Crystals that contain molybdenum: density and maximum zone-centre phonon frequency without LO shift

The table lists density and maximum zone-centre phonon frequency without LO shift for 16 crystals that contain molybdenum. All values were calculated with SevenNet-l3i5 in SevenNet.

| crystal | density (g/cm³) | max. phonon at Γ, no LO shift (cm⁻¹) |
|---|---|---|
| PtMo (Pmma) | 15.63 | 192 |
| Re7Mo3 (P3m1) | 17.04 | 211 |
| TiMo3 (P2/m) | 8.82 | 219 |
| PtMoSe4 (Cmmm) | 7.37 | 225 |
| ZrCo6Mo (Pmm2) | 8.97 | 263 |
| CoMoSi (half-Heusler) | 7.01 | 376 |
| ReMoS6 (P4/m) | 4.66 | 385 |
| NiMo6S8 (R-3) | 5.50 | 467 |
| HfTi3MoN5 (R3m) | 7.91 | 576 |
| NbMoCN (R3m) | 8.22 | 645 |
| RuMoCN (P3m1) | 8.76 | 724 |
| HfRu2MoO8 (P2/m) | 7.17 | 733 |
| HfTi2MoO8 (Cmmm) | 5.95 | 745 |
| MoSnO5 (Amm2) | 4.81 | 830 |
| W3MoO12 (Pmm2) | 6.01 | 977 |
| MoSiH2O6 (R-3) | 4.67 | 1358 |

Maximum zone-centre phonon frequency without LO shift and density run in opposite directions, as a rule. A higher maximum zone-centre phonon frequency without LO shift mostly comes with a lower density. Exceptions exist. Take RuMoCN: its maximum zone-centre phonon frequency without LO shift, 724 cm⁻¹, is higher than that of CoMoSi, 376 cm⁻¹. Yet its density, 8.76 g/cm³, is higher than that of CoMoSi, 7.01 g/cm³.